Formation energy, mean nearest-neighbour distance and density across crystals that contain antimony

The table lists the formation energy, mean nearest-neighbour distance and density of 21 crystals that contain antimony, all calculated with r2SCAN in VASP.

| crystal | structure | formation energy (eV/atom) | mean nearest-neighbour distance (Å) | density (g/cm³) |
|---|---|---|---|---|
| BiSbTe2Se | Imm2 | −0.0212 | 2.99 | 7.075 |
| ScAlSb2 | P4/mmm | −0.4598 | 2.89 | 5.244 |
| GaAg6Sb | Pmm2 | 0.0351 | 2.88 | 9.549 |
| Ti3Sb | P6_3/mmc | −0.3889 | 2.88 | 6.246 |
| Mg6AuSb | Amm2 | −0.2025 | 2.85 | 4.435 |
| PtSb4 | Ccce | −0.0170 | 2.79 | 8.883 |
| AlIn5Sb6 | Cm | −0.2403 | 2.78 | 5.391 |
| AlIn3Sb4 | Cm | −0.2372 | 2.76 | 5.288 |
| HfPbSb2S2 | P4mm | −0.6082 | 2.70 | 7.808 |
| In8SbAs6P | Cm | −0.3576 | 2.63 | 5.453 |
| MgZrNi2Sb2 | R3m | −0.6831 | 2.60 | 7.050 |
| GaIn5SbAs5 | Cm | −0.3526 | 2.60 | 5.527 |
| GaInSbAs | Pmm2 | −0.2822 | 2.59 | 5.515 |
| AlGa10InSb8As4 | P1 | −0.2793 | 2.55 | 5.368 |
| In6Sb2As2PN | Cm | −0.1671 | 2.50 | 5.694 |
| Ga2SbAs3 | P3m1 | −0.1228 | 2.50 | 5.064 |
| Ni6Sn2BiSb | Pmm2 | −0.0421 | 2.49 | 9.697 |
| Al2Ga5Sb4P3 | R3m | −0.3083 | 2.48 | 4.636 |
| Ga2In2SbAsP2 | Pm | −0.3442 | 2.46 | 5.088 |
| Ga6Sb2AsP3 | Pm | −0.3558 | 2.42 | 4.929 |
| AlBSbP | P3m1 | −0.1515 | 2.16 | 4.050 |

At the top of the range in formation energy stands GaAg6Sb with 0.0351 eV/atom. At the bottom stands MgZrNi2Sb2 with −0.6831 eV/atom. The formation energy and the density show no clear relation in this table.